# Density of states near the Fermi level and Fermi velocity in crystals that contain lanthanum

None of the numbers in this table were measured. They are the density of states near the Fermi level and Fermi velocity of 10 crystals that contain lanthanum, computed with PBE in Elk. The crystal structures used here had been relaxed beforehand with a different method, PBEsol. One column is different in kind: the mean atomic mass is simply worked out from the formula of each crystal.

```
crystal,structure,DOS within 0.2 eV of the Fermi level (states/eV per atom),mean Fermi velocity (×10⁵ m/s),mean atomic mass (u)
LaYMgOs,F-43m,0.72,4.3,110.6
LaAg2,P6/mmm,0.90,4.1,118.2
LaZn,CsCl type,1.02,4.3,102.1
LaSe,rock salt,0.61,6.7,108.9
LaS,rock salt,0.55,7.1,85.5
LaHg,CsCl type,1.36,3.6,169.8
LaGaIn,P-6m2,0.56,4.9,107.8
LaAg,CsCl type,1.07,4.7,123.4
LaTe,rock salt,0.70,6.3,133.3
LaCu2,P6/mmm,0.61,5.4,88.7
```

- The density of states near the Fermi level and the Fermi velocity are broadly linked in an inverse way, in that crystals with a higher density of states near the Fermi level mostly show a lower Fermi velocity.
- The tendency does not hold everywhere. Compared with LaAg2, LaAg has a higher density of states near the Fermi level (1.07 states/eV per atom against 0.90 states/eV per atom) but a higher Fermi velocity (4.7 ×10⁵ m/s against 4.1 ×10⁵ m/s).
- Along LaS 0.55 states/eV per atom, LaSe 0.61 states/eV per atom, LaTe 0.70 states/eV per atom, which differ only in one element taken from successive rows of the same group, the density of states near the Fermi level increases throughout.
- Compare LaS and LaGaIn. Their density of states near the Fermi level hardly differs, at 0.55 states/eV per atom and 0.56 states/eV per atom, while their Fermi velocity is clearly apart, at 7.1 ×10⁵ m/s and 4.9 ×10⁵ m/s.
- Of all the crystals in the table, LaHg has the highest density of states near the Fermi level, at 1.36 states/eV per atom, and LaS has the lowest, at 0.55 states/eV per atom.